For 7 crystals of space group R-3 that contain carbon, the mean nearest-neighbour distance and band gap given below were obtained from r2SCAN calculations performed in VASP.

\begin{tabular}{lrr}
\hline
crystal & mean nearest-neighbour distance (Å) & band gap (eV) \\
\hline
NaAuC2N2 & 1.524 & 1.78 \\
CaZnC2O6 & 1.480 & 4.73 \\
KAuC2N2 & 1.578 & 2.90 \\
CaCdC2O6 & 1.499 & 4.21 \\
CaHgC2O6 & 1.507 & 2.52 \\
C & 1.490 & 3.69 \\
Si3C & 1.856 & 0.00 \\
\hline
\end{tabular}

Across the table, band gap and mean nearest-neighbour distance tend to run in opposite directions: crystals with a larger band gap mostly have a smaller mean nearest-neighbour distance. The tendency does not hold for KAuC2N2 relative to NaAuC2N2: with 2.90 eV against 1.78 eV, KAuC2N2 has the larger band gap, but its mean nearest-neighbour distance of 1.578 Å is larger than that of NaAuC2N2, 1.524 Å. With 1.856 Å, Si3C shows the largest mean nearest-neighbour distance of the crystals listed, whereas CaZnC2O6 shows the smallest mean nearest-neighbour distance, 1.480 Å. Along CaZnC2O6 1.480 Å, CaCdC2O6 1.499 Å, CaHgC2O6 1.507 Å, where one element descends its group in the periodic table, every step raises the mean nearest-neighbour distance.